How point defects in crystals that contain phosphorus compare in maximum gap near the Fermi level and maximum atomic spin moment

Here we compare 12 point defects in crystals that contain phosphorus by their maximum gap near the Fermi level and maximum atomic spin moment. Every value comes from a PBE0 calculation in VASP 6.6.1. The structures come from an earlier relaxation with r2SCAN.

\begin{tabular}{lrrrr}
\hline
crystal & crystal structure & defect & max. gap near the Fermi level (eV) & max. spin moment of an atom (μB) \\
\hline
CsSbP2O8 & P-3 & 12.5\% N & 2.600 & 0.62 \\
KSnP & P6\_3mc & Sn vacancy, cell of 23 atoms & 0.473 & 0.27 \\
Al4InAs2P3 & R3m & P vacancy (next to 3 Al and 1 In), cell of 29 atoms & 0.337 & 0.09 \\
BPO4 & I-4 & Ge-doped, cell of 30 atoms & 4.275 & 0.33 \\
Sr3P4 & Fdd2 & Si-doped, cell of 28 atoms & 1.387 & 0.13 \\
CsBa2PI2 & P-6m2 & Te-doped, cell of 24 atoms & 1.815 & 0.23 \\
AlGa4InP6 & P3m1 & Fe-doped, cell of 36 atoms & 1.557 & 3.74 \\
Al5InAs5P & Cm & As vacancy (site 1 of 5), cell of 35 atoms & 0.984 & 0.08 \\
BaSnP2O8 & C2/m & 25\% Si & 4.086 & 0.67 \\
GaAlP2 & P3m1 & Ga vacancy, cell of 35 atoms & 1.361 & 0.28 \\
AlP & Pa-3 & P vacancy, cell of 31 atoms & 1.165 & 0.06 \\
In5SbAs3P & Cm & As vacancy (site 2 of 3), cell of 29 atoms & 0.690 & 0.06 \\
\hline
\end{tabular}

The maximum gap near the Fermi level ranges from 0.337 eV for the P vacancy in Al4InAs2P3 up to 4.275 eV for Ge-doped BPO4. Where the maximum atomic spin moment is larger, the maximum gap near the Fermi level tends to be larger too. Compare the Sn vacancy in KSnP with the P vacancy in AlP. The maximum atomic spin moment is larger for the Sn vacancy in KSnP, 0.27 μB against 0.06 μB, and still the maximum gap near the Fermi level of the Sn vacancy in KSnP is smaller: 0.473 eV against 1.165 eV. Another exception involves Fe-doped AlGa4InP6 and Ge-doped BPO4. The maximum atomic spin moment of Fe-doped AlGa4InP6 is larger, at 3.74 μB compared with 0.33 μB, but its maximum gap near the Fermi level is smaller: 1.557 eV versus 4.275 eV.